Defect formation energy and maximum shift of a host atom across point defects in crystals that contain gold

The table lists 17 point defects in crystals that contain gold with their defect formation energy and maximum shift of a host atom. I calculated all values with PET-OMat-S in UPET 0.3.1.

| crystal | crystal structure | defect | defect formation energy (eV) | max. shift of a host atom (Å) |
|---|---|---|---|---|
| ThAl2Au2 | P4/nmm | Au-on-Th antisite, cell of 30 atoms | 3.36 | 0.12 |
| Na3AuS2 | R-3c | S vacancy, cell of 23 atoms | 2.50 | 1.98 |
| Mg6AgAu | P4/mmm | Mg-on-Au antisite, cell of 32 atoms | 1.67 | 0.09 |
| LiAuS | Fddd | S-on-Au antisite, cell of 24 atoms | 1.23 | 1.18 |
| LaAu | Cmcm | B interstitial, −0.5% biaxial strain in the (001) plane, cell of 25 atoms | 1.22 | 0.15 |
| Fe2Ni2CuAu | Pm | Au vacancy, cell of 35 atoms | 0.91 | 0.12 |
| Th3Au4 | R-3 | Au interstitial, cell of 29 atoms | 0.89 | 0.85 |
| AuSn | Cmcm | Sn vacancy, −1.5% biaxial strain in the (11-20) plane, cell of 31 atoms | 0.84 | 0.17 |
| MgAuSb | I-4m2 | Mg vacancy, −2% biaxial strain in the (001) plane, cell of 23 atoms | 0.67 | 0.09 |
| Ag2AuSn | P4/mmm | Sn-on-Au antisite, cell of 32 atoms | 0.59 | 0.10 |
| Cd8Au5 | I-43m | Au interstitial, cell of 27 atoms | 0.29 | 1.80 |
| LuAu | CsCl type | Lu vacancy, cell of 31 atoms | 0.29 | 0.20 |
| CuAu | P4/mmm | Au-on-Cu antisite, cell of 32 atoms | 0.19 | 0.08 |
| Ni4CuAuSn2 | R-3m | Ni vacancy (next to 1 Au, 3 Cu, 6 Ni and 4 Sn), cell of 31 atoms | 0.06 | 0.30 |
| MnAuSn | half-Heusler | Sn-on-Mn antisite, cell of 24 atoms | 0.01 | 0.07 |
| YMgAuPb | I-4m2 | Au-on-Pb antisite, −1% biaxial strain in the (001) plane, cell of 32 atoms | -1.16 | 0.14 |
| AlAuO2 | R-3m | Al-on-Au antisite, cell of 28 atoms | -1.75 | 0.12 |

The S vacancy in Na3AuS2 has the largest maximum shift of a host atom here (1.98 Å), while the Sn-on-Mn antisite in MnAuSn has the smallest (0.07 Å). Across this table, knowing the maximum shift of a host atom says little about the defect formation energy.